# Table of mean nearest-neighbour distance and surface energy for films that contain nitrogen

9 films that contain nitrogen listed. Their mean nearest-neighbour distance and surface energy were calculated with PET-MAD-S 1.6, run in UPET.

| crystal | crystal structure | film | mean nearest-neighbour distance (Å) | surface energy (J/m²) |
|---|---|---|---|---|
| Ti2CN(10-10) | R-3m | 3.5 Å | 1.99 | 3.05 |
| ZrHfNbN3(010) | Imm2 | 6.7 Å | 2.18 | 1.33 |
| AlN(110) | rock salt | 15.7 Å | 1.97 | 3.41 |
| ScCu2N2Cl(11-20) | P-6m2 | 6.3 Å | 2.01 | 0.71 |
| ScAlInN3(11-20) | P3m1 | 7.8 Å | 2.07 | 2.41 |
| ScAlGaN3(110) | I4mm | 4.3 Å | 2.03 | 1.19 |
| ZrTiN2(10-10) | R-3m | 4.5 Å | 1.99 | 2.77 |
| ScGaN2(11-20) | P3m1 | 10.1 Å | 1.95 | 1.47 |
| Ti5C2N3(100) | C2/m | 13.1 Å | 2.04 | 4.36 |

The mean nearest-neighbour distance of ZrHfNbN3(010) is the largest here, 2.18 Å. That of ScGaN2(11-20) is the smallest, 1.95 Å. Mean nearest-neighbour distance shows no clear dependence on surface energy in these rows.